Defect formation energy and maximum gap near the Fermi level of point defects in crystals that contain selenium

This table covers defect formation energy and maximum gap near the Fermi level for 9 point defects in crystals that contain selenium. The numbers come from calculations. They were run in the unnamed plane-wave code with HSE06.

```
crystal      crystal structure                                                       defect  defect formation energy (eV)  max. gap near the Fermi level (eV)
BaSc2Se4O12                P-1                             O interstitial, cell of 39 atoms                         0.055                                 5.5
Cd2SeS                   I-42d                            He interstitial, cell of 41 atoms                         0.507                                 1.8
InAgSe2O8                 C2/m                            Se interstitial, cell of 37 atoms                         1.184                                 2.7
Ga2Se3                  I4_1md                   Se vacancy (3-fold site), cell of 39 atoms                         1.192                                 2.4
Zn3Hg2Se5                  R3m            Se-on-Hg antisite (site 2 of 2), cell of 30 atoms                         1.876                                 1.3
Ga2SeS2                 I4_1md                                  S vacancy, cell of 39 atoms                         2.533                                 2.8
Mg2SnPbSe4                Pmm2                   Se vacancy (site 3 of 4), cell of 31 atoms                         2.545                                 0.5
ZnCd4Te4Se               I-4m2  Cd-on-Te antisite (next to 2 Cd and 2 Zn), cell of 30 atoms                         3.536                                 0.7
MgZn6Te2Se5                R3m                   Se vacancy (site 1 of 5), cell of 41 atoms                         3.838                                 1.2
```

The defect formation energy tends to go against the maximum gap near the Fermi level. Crystals whose maximum gap near the Fermi level is larger mostly have a defect formation energy that is lower. The S vacancy in Ga2SeS2 and the He interstitial in Cd2SeS break this trend. The S vacancy in Ga2SeS2 has the larger maximum gap near the Fermi level of the two, 2.8 eV against 1.8 eV. Yet its defect formation energy is higher: 2.533 eV against 0.507 eV. The Se vacancy in MgZn6Te2Se5 has the highest defect formation energy in the table, at 3.838 eV. The O interstitial in BaSc2Se4O12 has the lowest, at 0.055 eV.

The defect energies are for neutral defects. The reference for exchanged atoms is the pure elements.